The electron affinity, ionisation energy and band gap of 15 films with (001) faces were computed with WC in GPAW 26.7.0. The table collects the results. Before these calculations, the structures were relaxed with PBEsol.

| crystal | crystal structure | film | electron affinity (eV) | ionisation energy (eV) | band gap (eV) |
|---|---|---|---|---|---|
| SiO2(001) | P4_12_12 | 7.0 Å | 4.42 | 8.1 | 3.66 |
| Ti3S2O4(001) | – | 7 Å, S at the surface | 5.92 | 6.9 | 0.98 |
| GaCl2(001) | Pnna | 4.7 Å | 2.50 | 6.7 | 4.17 |
| SnO2(001) | rutile | 8.0 Å | 5.90 | 6.5 | 0.58 |
| Ti3Se2O4(001) | – | 7 Å, Se at the surface | 5.62 | 6.2 | 0.54 |
| KF(001) | rock salt | 16.0 Å | 0.68 | 6.0 | 5.37 |
| MgS(001) | rock salt | 15.5 Å | 2.65 | 5.5 | 2.82 |
| Sc3Al2N5(001) | – | 11 Å, Al at the surface | 5.16 | 5.4 | 0.23 |
| ZnO(001) | rock salt | 6.4 Å | 4.41 | 5.2 | 0.75 |
| AgAsO2(001) | C2 | 6.3 Å | 2.92 | 5.2 | 2.23 |
| Si(001) | diamond | 9.5 Å, H-capped | 3.74 | 5.0 | 1.27 |
| MgZnO2(001) | – | 11 Å, Zn at the surface | 3.10 | 4.5 | 1.43 |
| PbSe(001) | – | 9 Å, Pb at the surface | 3.79 | 4.4 | 0.65 |
| MnF2(001) | rutile | 9.9 Å | 2.99 | 4.2 | 1.18 |
| Ba2SnO4(001) | – | 13 Å, Ba at the surface | 1.26 | 3.8 | 2.51 |

The electron affinity ranges from 0.68 eV for KF(001) to 5.92 eV for Ti3S2O4(001). Where the band gap is larger, the electron affinity is usually smaller. An exception is SiO2(001). Its band gap is larger than that of MnF2(001) (3.66 eV against 1.18 eV), but its electron affinity is larger: 4.42 eV against 2.99 eV.